Maximum shift of a host atom and defect formation energy of tantalum interstitials

Here we give the maximum shift of a host atom and defect formation energy of 16 tantalum interstitials. The values come from MACE-MPA-0 calculations in MACE.

| crystal | crystal structure | defect | max. shift of a host atom (Å) | defect formation energy (eV) |
|---|---|---|---|---|
| TaAsO5 | P4/nmm | Ta interstitial, cell of 29 atoms | 1.3 | −1.02 |
| TaSi5Ge6 | P-4m2 | Ta interstitial, cell of 25 atoms | 0.1 | −0.30 |
| Ta3NbN4O4 | Cm | Ta interstitial, cell of 37 atoms | 0.4 | 0.38 |
| TaNbSi2C4 | P3m1 | Ta interstitial, cell of 33 atoms | 1.7 | 2.30 |
| LiTaO3 | R-3 | Ta interstitial, cell of 41 atoms | 2.1 | 2.97 |
| Li5TaO5 | C2/m | Ta interstitial, cell of 34 atoms | 2.7 | 4.80 |
| TaNbP2 | Cm | Ta interstitial, cell of 37 atoms | 1.6 | 5.03 |
| LaYTa2O8 | P2 | Ta interstitial, cell of 25 atoms | 0.4 | 5.28 |
| LuScTa2O8 | P2 | Ta interstitial, cell of 25 atoms | 0.4 | 5.29 |
| YTaO4 | P2/c | Ta interstitial, cell of 25 atoms | 0.4 | 5.38 |
| Ta | bcc | Ta interstitial, cell of 33 atoms | 0.6 | 6.90 |
| Ta2W2CN | P2/m | Ta interstitial, cell of 25 atoms | 1.8 | 7.04 |
| Ba2LaTaO6 | C2/m | Ta interstitial, cell of 31 atoms | 0.6 | 7.19 |
| Ta5NbN3 | Cm | Ta interstitial, cell of 28 atoms | 1.9 | 7.34 |
| Ta2Nb2C3 | R3m | Ta interstitial, cell of 29 atoms | 2.2 | 8.00 |
| Ta2O5 | Pbam | Ta interstitial, cell of 29 atoms | 0.7 | 13.02 |

No clear pattern connects the defect formation energy with the maximum shift of a host atom in this table. We treat the defects as neutral. Atoms are exchanged with the pure elements in the energies given.